Calculations with VASP 6.6.1 at the PBE level furnish the effective electron mass, density and band gap of the 9 crystals of space group C2/c collected in the following table. The column giving the mean atomic mass is derived from the formula, not from the calculations.

| crystal | electron mass (mₑ) | density (g/cm³) | band gap (eV) | mean atomic mass (u) |
|---|---|---|---|---|
| LiTaO3 | 2.5 | 6.32 | 4.168 | 47.18 |
| Li6Hf2Se7 | 1.3 | 4.87 | 1.561 | 63.43 |
| SrC2 | 0.5 | 3.15 | 2.299 | 37.21 |
| Na4B2O5 | 0.5 | 2.47 | 3.681 | 17.60 |
| AlTlH4 | 0.5 | 5.42 | 1.199 | 39.23 |
| SnO2 | 0.3 | 4.93 | 0.999 | 50.24 |
| Cd2As3I | 0.3 | 5.68 | 0.708 | 96.08 |
| Zn2As3I | 0.2 | 5.48 | 0.945 | 80.40 |
| Hg2As3I | 0.1 | 7.31 | 0.630 | 125.47 |

In most cases, the crystal with the larger effective electron mass of a given pair is also the one with the larger band gap. Compare Li6Hf2Se7 with Na4B2O5: the effective electron mass is larger for Li6Hf2Se7 (1.3 mₑ, against 0.5 mₑ), whereas the band gap is smaller (1.561 eV, against 3.681 eV). Replacing one element by the one below it in the same group does not change the effective electron mass in a consistent direction, as the series Zn2As3I 0.2 mₑ, Cd2As3I 0.3 mₑ, Hg2As3I 0.1 mₑ shows. Those crystals that contain iodine, 3 in number, average 0.2 mₑ in effective electron mass, whereas the rest average 0.9 mₑ. Volumes obtained with PBE tend to exceed measured ones by a small margin, so the densities come out a little low.